What follows is a table of 10 crystals that contain phosphorus with their shear modulus and maximum zone-centre phonon frequency without LO shift. None of the values is measured. All were calculated at the PBE level using VASP 6.6.1.

```
crystal             shear modulus (GPa)  max. phonon at Γ, no LO shift (cm⁻¹)
In4Sb3P (Pmm2)                    21.15                                274.99
Ca6BiPCl6 (P4/mmm)                22.58                                312.97
Al4Sb3P (P-43m)                   32.24                                350.69
LiPSe2 (P4/mmm)                   35.69                                348.25
Ga2InP3 (P3m1)                    42.05                                356.26
Al2Ga4As3P3 (P3m1)                43.91                                427.44
TaNbAsP (Pc)                     106.64                                368.63
Ta2AsP (P-6m2)                   116.33                                365.84
B4P3N (R3m)                      133.12                                959.64
BP (wurtzite)                    163.00                                796.34
```

On the whole, crystals with a higher shear modulus also have a higher maximum zone-centre phonon frequency without LO shift, though the pattern is not without exceptions. The tendency does not always hold. For Ta2AsP the shear modulus is 116.33 GPa, for Al2Ga4As3P3 it is 43.91 GPa. The maximum zone-centre phonon frequency without LO shift of Ta2AsP is 365.84 cm⁻¹, which is lower than the 427.44 cm⁻¹ of Al2Ga4As3P3. The maximum zone-centre phonon frequency without LO shift spans from 274.99 cm⁻¹ for In4Sb3P up to 959.64 cm⁻¹ for B4P3N.

These results say nothing about whether every crystal here can be made, and some of them exist only on paper.